Here we compare surface energy, density of states near the Fermi level and mean nearest-neighbour distance for 18 films that contain tellurium. The values come from calculations with PBEsol, run in the unnamed code.

| crystal | crystal structure | film | surface energy (J/m²) | DOS within 0.2 eV of the Fermi level (states/eV per atom) | mean nearest-neighbour distance (Å) |
|---|---|---|---|---|---|
| HfGeTe(100) | P4/nmm | 5.8 Å | 1.4 | 0.758 | 2.81 |
| Ti5Te2Se2(110) | C2/m | 6.7 Å | 1.4 | 1.111 | 2.53 |
| ScTe(11-20) | NiAs type | 14.1 Å | 0.8 | 0.839 | 2.86 |
| Ta2NbTe6(010) | C2/m | 7.2 Å | 0.7 | 0.553 | 2.64 |
| Cr2Te3(11-20) | R-3 | 10.2 Å | 0.7 | 0.485 | 2.63 |
| NbTe2(010) | C2/m | 3.6 Å | 0.7 | 0.925 | 2.67 |
| La4InTe3(100) | I4/mmm | 6.4 Å | 0.6 | 0.639 | 3.18 |
| ScInTe2(11-20) | R-3m | 10.4 Å | 0.5 | 0.269 | 2.92 |
| Pd3PtTe4(10-10) | P-3m1 | 7.2 Å | 0.5 | 0.488 | 2.71 |
| Pd2Te3(11-20) | R-3 | 10.6 Å | 0.5 | 0.475 | 2.64 |
| CoTe2(010) | Pnnm | 15.5 Å | 0.5 | 0.509 | 2.48 |
| Ag4TeSe5(110) | I4/m | 12.3 Å | 0.5 | 0.479 | 2.64 |
| Cu2SnTe3(100) | Imm2 | 6.5 Å | 0.4 | 0.382 | 2.55 |
| Cu2GeTe3(010) | Imm2 | 12.6 Å | 0.4 | 0.182 | 2.51 |
| SnTeSe(11-20) | P3m1 | 8.3 Å | 0.4 | 0.455 | 2.69 |
| GeSb2Te4(10-11) | R-3m | 7.6 Å | 0.3 | 0.495 | 2.82 |
| SnSb2Te2S2(10-11) | R-3m | 10.6 Å | 0.3 | 0.152 | 2.70 |
| InPb4Te5(110) | I4/mmm | 12.8 Å | 0.2 | 0.160 | 3.04 |

In most cases, the density of states near the Fermi level is higher when the surface energy is higher. This is a tendency, not a law. One exception is ScInTe2(11-20) compared with GeSb2Te4(10-11). The surface energy of ScInTe2(11-20) is higher (0.5 J/m² against 0.3 J/m²). Its density of states near the Fermi level, 0.269 states/eV per atom, is still lower than the 0.495 states/eV per atom of GeSb2Te4(10-11). The highest density of states near the Fermi level belongs to Ti5Te2Se2(110) (1.111 states/eV per atom). The lowest density of states near the Fermi level belongs to SnSb2Te2S2(10-11) (0.152 states/eV per atom).